Table of electron affinity and band gap for sheets that contain bismuth

The table below gives the electron affinity and band gap of 8 sheets that contain bismuth, calculated with PBE+D3(BJ) in SIESTA.

| crystal | form | electron affinity (eV) | band gap (eV) |
|---|---|---|---|
| Bi2Te2S | 2 layers | 4.49 | 0.617 |
| BiSbSe2I2 | 2 layers | 4.30 | 1.406 |
| Bi2Sb4Te7Se2 | single layer | 4.29 | 0.682 |
| BiSb3Te6 | 2 layers | 4.23 | 0.482 |
| Bi4Sb2Te9 | single layer | 4.21 | 0.915 |
| Bi3SbTe6 | single layer | 4.16 | 1.009 |
| BiSbI6 | 3 layers | 3.77 | 2.177 |
| SrBi2O4 | single layer | 1.56 | 2.935 |

Crystals with a larger electron affinity tend, on the whole, to have a smaller band gap. An exception can be seen in BiSbSe2I2, whose electron affinity (4.30 eV) is larger than that of BiSb3Te6 (4.23 eV), while its band gap (1.406 eV) is larger than that of BiSb3Te6 (0.482 eV). Of the crystals in the table, 5 contain tellurium. Their mean band gap is 0.741 eV, while that of the others is 2.173 eV.